The formation energy and degree of spin polarisation near the Fermi level given here for 8 crystals of three elements are calculated values (PBEsol, VASP 6.6.1).

| crystal | structure | formation energy (eV/atom) | degree of spin polarisation (%) |
|---|---|---|---|
| Nb2Al3Co3 | P-4m2 | -0.21 | 8 |
| MnW2B2 | P4/mbm | -0.46 | 11 |
| Cr3Fe3Sn2 | P-6m2 | 0.16 | 15 |
| MnCoNi6 | R-3m | 0.08 | 37 |
| HfCr4C5 | R-3m | -0.07 | 48 |
| ThCrSe3 | Cmcm | -1.15 | 59 |
| CoNiCu2 | Imm2 | 0.11 | 67 |
| SmLuTe2 | R-3m | -1.44 | 83 |

No clear relation between the formation energy and the degree of spin polarisation near the Fermi level is apparent in this table. Grouping the table by whether the crystals contain cobalt gives a mean formation energy of -0.01 eV/atom for those 3 crystals and -0.59 eV/atom for the others. The formation energy ranges from -1.44 eV/atom for SmLuTe2 to 0.16 eV/atom for Cr3Fe3Sn2.